## Calculation results for crystals that contain zinc, elastic constant C44, elastic constant C13 and formation energy

This table holds calculated elastic constant C44, elastic constant C13 and formation energy for 10 crystals that contain zinc. The method was PET-OMat-S, run in UPET 0.3.1.

```json
[
  {"crystal": "Zn2Fe3Ni5", "structure": "P4/mmm", "C44 (GPa)": 110.25, "C13 (GPa)": 140, "formation energy (eV/atom)": -0.12},
  {"crystal": "NbZnNi2", "structure": "P4/mmm", "C44 (GPa)": 107.77, "C13 (GPa)": 138, "formation energy (eV/atom)": -0.22},
  {"crystal": "HfZn2Ga", "structure": "P4/mmm", "C44 (GPa)": 65.37, "C13 (GPa)": 69, "formation energy (eV/atom)": -0.34},
  {"crystal": "ZrHfZn6", "structure": "I4mm", "C44 (GPa)": 62.42, "C13 (GPa)": 80, "formation energy (eV/atom)": -0.18},
  {"crystal": "Zn5Se2S3", "structure": "I-4m2", "C44 (GPa)": 41.57, "C13 (GPa)": 50, "formation energy (eV/atom)": -0.77},
  {"crystal": "ZnBeS2", "structure": "P6_3mc", "C44 (GPa)": 39.09, "C13 (GPa)": 39, "formation energy (eV/atom)": -0.89},
  {"crystal": "Zn3SeS2", "structure": "P3m1", "C44 (GPa)": 27.06, "C13 (GPa)": 35, "formation energy (eV/atom)": -0.77},
  {"crystal": "MgZn3CdS5", "structure": "R3m", "C44 (GPa)": 22.05, "C13 (GPa)": 38, "formation energy (eV/atom)": -0.88},
  {"crystal": "ZnCuSeS", "structure": "P3m1", "C44 (GPa)": 19.60, "C13 (GPa)": 45, "formation energy (eV/atom)": -0.44},
  {"crystal": "Zn5FeTe6", "structure": "P3m1", "C44 (GPa)": 14.88, "C13 (GPa)": 23, "formation energy (eV/atom)": -0.34}
]
```

Crystals with a higher elastic constant C13 mostly have a higher formation energy as well. Zn5Se2S3 is an exception. Its elastic constant C13 is higher than that of Zn5FeTe6, 50 GPa against 23 GPa. Yet its formation energy is lower, -0.77 eV/atom against -0.34 eV/atom. Averaged over the 5 crystals that contain sulfur, the formation energy is -0.75 eV/atom. Averaged over the others, it is -0.24 eV/atom. In formation energy, Zn2Fe3Ni5 leads the table with -0.12 eV/atom. ZnBeS2 comes last with -0.89 eV/atom.